**Change in volume per atom, maximum atomic spin moment and substitution energy of point defects in crystals that contain barium: calculated values**

This table contains 7 point defects in crystals that contain barium. Their change in volume per atom, maximum atomic spin moment and substitution energy were computed in VASP 6.6.1 with PBE.

```json
[
  {"crystal": "BaLaGaO4", "crystal structure": "P2_12_12_1", "defect": "Ge-doped, cell of 28 atoms", "change in volume (%)": -0.35, "max. spin moment of an atom (μB)": 0.22, "substitution energy (eV)": 1.75},
  {"crystal": "Ba2SnO4", "crystal structure": "I4/mmm", "defect": "In-doped, cell of 35 atoms", "change in volume (%)": 1.00, "max. spin moment of an atom (μB)": 0.08, "substitution energy (eV)": 2.20},
  {"crystal": "BaMgCl2F2", "crystal structure": "Cm", "defect": "Se-doped, cell of 24 atoms", "change in volume (%)": 0.79, "max. spin moment of an atom (μB)": 0.43, "substitution energy (eV)": 3.01},
  {"crystal": "BaSrCl2F2", "crystal structure": "Imma", "defect": "S-doped, cell of 24 atoms", "change in volume (%)": 0.46, "max. spin moment of an atom (μB)": 0.50, "substitution energy (eV)": 3.25},
  {"crystal": "BaTiO3", "crystal structure": "Amm2", "defect": "Fe-doped, cell of 30 atoms", "change in volume (%)": -0.37, "max. spin moment of an atom (μB)": 3.05, "substitution energy (eV)": 6.34},
  {"crystal": "Ba2SrTi3O9", "crystal structure": "P3m1", "defect": "Fe-doped, cell of 30 atoms", "change in volume (%)": -0.34, "max. spin moment of an atom (μB)": 3.16, "substitution energy (eV)": 6.56},
  {"crystal": "Ba2HfTiO6", "crystal structure": "Fm-3m", "defect": "Fe-doped, cell of 40 atoms", "change in volume (%)": -1.69, "max. spin moment of an atom (μB)": 3.28, "substitution energy (eV)": 7.92}
]
```

The lowest substitution energy was calculated for Ge-doped BaLaGaO4 and the highest for Fe-doped Ba2HfTiO6, with values of 1.75 eV and 7.92 eV respectively. Where the substitution energy is higher, the maximum atomic spin moment is mostly larger too.

This tendency is not followed by In-doped Ba2SnO4 and Ge-doped BaLaGaO4. Although In-doped Ba2SnO4 has the higher substitution energy (2.20 eV, compared with 1.75 eV for Ge-doped BaLaGaO4), its maximum atomic spin moment of 0.08 μB is smaller than the 0.22 μB of Ge-doped BaLaGaO4. The 3 crystals that contain titanium have a mean substitution energy of 6.94 eV. For the others, the mean is 2.55 eV.